Listed here are 9 crystals that contain vanadium with their mean nearest-neighbour distance and density. The values come from calculations with PBEsol, run in Quantum ESPRESSO. Unlike the other columns, the mean atomic mass requires no calculation beyond the formula.

\begin{tabular}{lrrrr}
\hline
crystal & structure & mean nearest-neighbour distance (Å) & mean atomic mass (u) & density (g/cm³) \\
\hline
VRu & CsCl type & 2.572 & 76.01 & 9.640 \\
VWSi4 & I4\_1/amd & 2.566 & 57.85 & 7.407 \\
ZrVSi2 & P2\_1/m & 2.495 & 49.58 & 5.429 \\
VMn2Si & Heusler & 2.424 & 47.23 & 7.150 \\
V2PC & P4/mmm & 2.229 & 36.22 & 5.399 \\
Hf2TiVO8 & P-1 & 1.950 & 48.65 & 7.227 \\
LaVO4 & I4\_1/amd & 1.837 & 42.31 & 4.694 \\
MgV2O6 & C2/m & 1.736 & 24.69 & 3.114 \\
VBO3 & R-3c & 1.509 & 21.95 & 4.150 \\
\hline
\end{tabular}

Of the crystals listed, VRu has the largest mean nearest-neighbour distance, 2.572 Å, and VBO3 the smallest, 1.509 Å. The mean nearest-neighbour distance and the mean atomic mass mostly rise together in this table. VMn2Si runs against this tendency: its mean nearest-neighbour distance of 2.424 Å is larger than that of Hf2TiVO8 (1.950 Å), yet its mean atomic mass, 47.23 u, is lower than the 48.65 u of Hf2TiVO8.